Calculated elastic constant C44 and shear modulus of crystals that contain boron

The table lists the elastic constant C44 and shear modulus of 11 crystals that contain boron, as calculated with optB88-vdW in CP2K. Unlike the other columns, the mean atomic mass is not calculated but taken from the formula.

| crystal | structure | mean atomic mass (u) | C44 (GPa) | shear modulus (GPa) |
|---|---|---|---|---|
| HfB | rock salt | 95 | 58.17 | 90.6 |
| BP | P6_3/mmc | 21 | 6.80 | 47.3 |
| BP | zinc blende | 21 | 185.69 | 163.9 |
| Al3BAs2P2 | P3m1 | 38 | 40.41 | 50.2 |
| B2PN | R3m | 17 | 182.58 | 183.0 |
| B2PN | P-6m2 | 17 | 9.33 | 43.0 |
| LaB6 | Pm-3m | 29 | 88.74 | 127.8 |
| TiB | rock salt | 29 | 46.23 | 81.5 |
| InBSb2 | R3m | 92 | 22.88 | 21.8 |
| SrB6 | Pm-3m | 22 | 74.83 | 112.1 |
| BaB6 | Pm-3m | 29 | 108.25 | 130.3 |

The shear modulus is highest for B2PN (R3m), at 183.0 GPa, and lowest for InBSb2, at 21.8 GPa. In most cases, the crystals with a higher elastic constant C44 are also those with a higher shear modulus. An exception is found in InBSb2 and BP (P6_3/mmc): although the elastic constant C44 of InBSb2 is higher (22.88 GPa against 6.80 GPa), its shear modulus is lower than that of BP (P6_3/mmc) (21.8 GPa against 47.3 GPa).